The table contains 7 crystals that contain titanium. For each crystal it shows the birefringence, electronic permittivity and density, calculated with r2SCAN+D3(BJ)-ATM in the unnamed code.

```
crystal           structure  birefringence, extraordinary less ordinary index  electronic relative permittivity  density (g/cm³)
TiO2                 rutile                                             0.224                               7.0              4.3
Ba2ZrTiO6             Fm-3m                                             0.000                               5.1              6.2
Ba2TiSnO6             Fm-3m                                             0.000                               4.9              6.7
TiO2               I4_1/amd                                            -0.092                               6.0              3.9
BaTiO3                  R3m                                            -0.099                               5.3              6.0
SrTiO3     cubic perovskite                                             0.000                               5.6              5.1
TiSnO4               I4_1md                                             0.149                               5.4              5.7
```

The table shows a tendency for the density to decrease as the electronic permittivity increases. Some crystals do not fit this tendency. Compare TiO2 (rutile) and TiO2 (I4_1/amd). TiO2 (rutile) has the higher electronic permittivity, 7.0 against 6.0. Its density, however, is higher: 4.3 g/cm³ against 3.9 g/cm³. The 3 crystals that contain barium have a mean density of 6.3 g/cm³. The mean for the other crystals is 4.8 g/cm³.